**Calculated effective electron mass and shear modulus of crystals that contain beryllium**

Below are 9 crystals that contain beryllium with their effective electron mass and shear modulus. All values come from PBE+D3(BJ) calculations run in VASP 6.6.1.

```
crystal,structure,electron mass (mₑ),shear modulus (GPa)
Be2Br3Cl,Cm,0.38,7
Be2AsI,P3m1,0.40,23
BeBr2,Ibam,0.42,7
BeBrCl,Ima2,0.44,7
Be2BrCl3,Cm,0.47,7
BeSnS2,Cm,0.48,19
Be2PI,P3m1,0.48,26
BeCl2,Ibam,0.66,7
Be4I5Br3,P1,0.90,6
```

The shear modulus varies without a clear pattern when the crystals are ordered by effective electron mass. The largest effective electron mass in the table belongs to Be4I5Br3 (0.90 mₑ), the smallest to Be2Br3Cl (0.38 mₑ).